We calculated the lattice parameter c, density of states near the Fermi level, formation energy and volume per atom for 8 crystals of space group Cmcm with PBE+D3(BJ) in CP2K, and the results are listed below.

\begin{tabular}{lrrrr}
\hline
crystal & c (Å) & DOS within 0.2 eV of the Fermi level (states/eV per atom) & formation energy (eV/atom) & volume per atom (Å³) \\
\hline
AuO2 & 5.14 & 0.78 & 0.252 & 13.89 \\
GaSb & 5.21 & 0.36 & -0.006 & 23.36 \\
LaTe3 & 4.40 & 0.28 & -1.103 & 31.70 \\
CuO2 & 4.14 & 0.79 & -0.045 & 9.64 \\
CaAg & 4.57 & 0.57 & -0.283 & 26.01 \\
CaSn & 4.34 & 0.47 & -0.704 & 29.68 \\
AgO2 & 4.42 & 0.74 & 0.428 & 11.70 \\
CaSi & 3.85 & 0.43 & -0.591 & 22.78 \\
\hline
\end{tabular}

Of all the crystals in the table, CuO2 has the highest density of states near the Fermi level, 0.79 states/eV per atom, and LaTe3 has the lowest, 0.28 states/eV per atom. There is a tendency here: a larger volume per atom usually goes along with a lower density of states near the Fermi level.

Here is one case that does not fit: the volume per atom is 26.01 Å³ for CaAg and 22.78 Å³ for CaSi, while the density of states near the Fermi level is 0.57 states/eV per atom for CaAg and 0.43 states/eV per atom for CaSi, so CaAg has the higher density of states near the Fermi level of the two. On average, the density of states near the Fermi level is 0.77 states/eV per atom for the 3 crystals that contain oxygen and 0.42 states/eV per atom for the remaining ones.